**Calculated band gaps for crystals of space group P3m1 that contain magnesium**

The values in this table were calculated, not taken from elsewhere: band gaps for 12 crystals of space group P3m1 that contain magnesium, from r2SCAN runs in VASP 6.6.1. All structures had been relaxed with PBE first, and the calculations here were done on those. The mean atomic mass was derived from the formula rather than from the runs.

```
crystal     mean atomic mass (u)  band gap (eV)
MgSn5O6                       59          0.965
MgZn4CuO6                     37          0.000
MgSnO2                        44          0.376
MgCdSe2                       74          1.833
Sr3CaMg8                      41          0.000
MgCdS2                        50          2.432
MgCd2Te3                     105          1.521
SrCa3Mg8                      34          0.000
MgCuO2                        30          0.000
MgCu5O6                       37          0.000
MgCdTe2                       98          1.778
Mg2Cd4TeS5                    66          0.752
```

With only one element replaced by the next one down its group, the band gap went down each time (MgCdS2 2.432 eV, MgCdSe2 1.833 eV, MgCdTe2 1.778 eV). There was a general tendency for a higher mean atomic mass to go with a larger band gap. One exception was MgCd2Te3: its mean atomic mass was higher than that of MgCdS2 (105 u against 50 u), yet its band gap was smaller (1.521 eV against 2.432 eV).